Point defects in crystals that contain tin: maximum shift of a host atom, outward shift of the neighbours and defect formation energy

For 7 point defects in crystals that contain tin, we calculated maximum shift of a host atom, outward shift of the neighbours and defect formation energy with PBE+D3(BJ), using VASP 6.6.1. The results are given in the following table.

```
crystal     crystal structure                                                      defect  max. shift of a host atom (Å)  mean outward shift of neighbours (Å)  defect formation energy (eV)
SnPb2I4Br2               P3m1         Pb vacancy (next to 3 Br and 3 I), cell of 35 atoms                          0.269                                 −0.07                          3.83
SiSnS4                  P-4m2           Si-on-S antisite (next to 2 Si), cell of 24 atoms                          0.055                                 −0.03                          2.70
NbSnS4                   P2/m                                Sn vacancy, cell of 23 atoms                          0.280                                 −0.02                          2.19
Sn2SeS3                  P3m1  Se-on-Sn antisite (next to 3 S and 3 Se), cell of 24 atoms                          0.047                                 −0.02                          1.76
Sn4SeS7                    Pm                   S vacancy (site 7 of 7), cell of 23 atoms                          0.685                                  0.02                          1.66
Sn2Se3S                    Pm           Sn-on-Se antisite (site 2 of 3), cell of 24 atoms                          0.611                                  0.05                          0.97
GeSnSe4                 P-3m1                 Se vacancy (next to 3 Ge), cell of 23 atoms                          0.139                                  0.13                          0.78
```

Of all entries, the Pb vacancy in SnPb2I4Br2 shows the smallest outward shift of the neighbours, −0.07 Å, and the Se vacancy in GeSnSe4 the largest, 0.13 Å. The defect formation energy and the outward shift of the neighbours tend to move in opposite directions: a higher defect formation energy usually comes with a smaller outward shift of the neighbours.

The defect energies are for neutral defects, with atoms exchanged with the pure elements.